The table below lists the defect formation energy and maximum shift of a host atom of 12 selenium vacancies in crystals that contain sulfur, as calculated with PET-OMat-S+D3(BJ) in UPET.

```
crystal     crystal structure                                                                  defect  defect formation energy (eV)  max. shift of a host atom (Å)
Sn2Se3S                  P3m1                              Se vacancy (site 2 of 3), cell of 23 atoms                         1.406                           0.60
Sb2TeSeS                  R3m                                            Se vacancy, cell of 34 atoms                         1.740                           0.35
GaIn3Se2S2               P3m1                              Se vacancy (site 2 of 2), cell of 31 atoms                         2.003                           0.30
Ga4SeS3                  P3m1  Se vacancy, −2.4% biaxial strain in the (0001) plane, cell of 31 atoms                         2.050                           0.29
Cd6TeSe2S3                 Cm                              Se vacancy (site 2 of 2), cell of 35 atoms                         2.732                           0.83
WMo3Se3S5                P3m1                              Se vacancy (site 2 of 3), cell of 35 atoms                         2.963                           0.05
MoSeS                      Cm                              Se vacancy (site 2 of 3), cell of 26 atoms                         2.988                           0.08
GaIn3Se3S                P3m1                              Se vacancy (site 2 of 3), cell of 31 atoms                         3.056                           0.19
W3MoSe4S4                  Pm                              Se vacancy (site 1 of 4), cell of 23 atoms                         3.078                           0.05
Mo2TeSeS2                P3m1                                            Se vacancy, cell of 23 atoms                         3.257                           0.08
W2Se3S                   P3m1                              Se vacancy (site 3 of 3), cell of 23 atoms                         3.281                           0.07
Hf3Se5S                  P3m1                              Se vacancy (site 4 of 5), cell of 35 atoms                         3.606                           0.05
```

A mean maximum shift of a host atom of 0.07 Å is found for the 4 crystals that contain molybdenum, as against 0.33 Å for the rest of the table. Crystals with a larger maximum shift of a host atom tend, on the whole, to have a lower defect formation energy. The Se vacancy in Mo2TeSeS2 departs from this tendency. Its maximum shift of a host atom is larger than that of the Se vacancy in WMo3Se3S5 (0.08 Å against 0.05 Å), yet its defect formation energy is higher (3.257 eV against 2.963 eV). Defect energies are reported for neutral defects, with atoms exchanged against the pure elements.